# Table of maximum atomic spin moment and work function for films that contain cobalt

This table gives maximum atomic spin moment and work function for 8 films that contain cobalt. They were computed in VASP at the PBEsol level.

```
crystal             crystal structure                     film  max. spin moment of an atom (μB)  work function (eV)
AlCo3B2(010)                        –  11 Å, Al at the surface                               0.5               3.130
AlCo2Cu2(110)                    Imm2                    8.3 Å                               1.6               4.840
MnFeCo2Ni2Pt2(110)                  –   8 Å, Fe at the surface                               3.2               5.167
MnCoSi(010)                      Pnma                    3.6 Å                               3.2               4.588
ZrGaCo2(110)                  Heusler                    4.2 Å                               0.0               3.933
TiCo2Sn(110)                  Heusler                    8.5 Å                               0.7               4.335
CoW(11-20)                    WC type                    8.1 Å                               0.8               4.285
Co2Sb(100)                     P4/nmm                    5.6 Å                               1.4               4.588
```

Crystals with a larger maximum atomic spin moment mostly have a larger work function as well. Compare MnCoSi(010) and AlCo2Cu2(110): the maximum atomic spin moment is 3.2 μB for MnCoSi(010) and 1.6 μB for AlCo2Cu2(110), while the work function is 4.588 eV and 4.840 eV. So the crystal with the larger maximum atomic spin moment here has the smaller work function.